I calculated the band gap and lattice parameter a of 12 crystals of space group P-4m2 with WC, using GPAW, and collected the results in the following table. No calculation was needed for the mean atomic mass, as it was obtained from the formula of each crystal.

| crystal | band gap (eV) | mean atomic mass (u) | a (Å) |
|---|---|---|---|
| Si7C | 0.000 | 26.08 | 3.64 |
| SnSiO4 | 1.460 | 35.13 | 3.23 |
| Al2Ga3InN6 | 1.423 | 38.50 | 3.23 |
| SiSnC2 | 1.066 | 42.70 | 3.30 |
| Zr3HfO8 | 4.098 | 48.35 | 3.58 |
| HfSnO4 | 1.865 | 60.20 | 3.56 |
| LiInSe2 | 1.160 | 69.93 | 4.13 |
| Cd2SeS | 0.658 | 83.96 | 4.21 |
| InCuSe2 | 0.000 | 84.08 | 4.10 |
| InAgSe2 | 0.000 | 95.16 | 4.21 |
| InAlSb2 | 0.528 | 96.33 | 4.47 |
| AlGaBi2 | 0.000 | 128.67 | 4.50 |

When the crystals were compared, those with a larger lattice parameter a mostly had a smaller band gap. An exception to this was Cd2SeS: its lattice parameter a (4.21 Å) was larger than that of Si7C (3.64 Å), but its band gap (0.658 eV) was larger than that of Si7C (0.000 eV).

Another exception was Zr3HfO8 compared with Al2Ga3InN6. With 3.58 Å, Zr3HfO8 had the larger lattice parameter a (against 3.23 Å for Al2Ga3InN6), yet we obtained a larger band gap for Zr3HfO8, 4.098 eV against 1.423 eV. The mean band gap was 2.474 eV for the 3 crystals that contain oxygen and 0.537 eV for the remaining ones. With a lattice parameter a of 3.58 Å, Zr3HfO8 was almost level with HfSnO4, which had 3.56 Å. The band gap of the two, however, was 4.098 eV and 1.865 eV, a clear difference.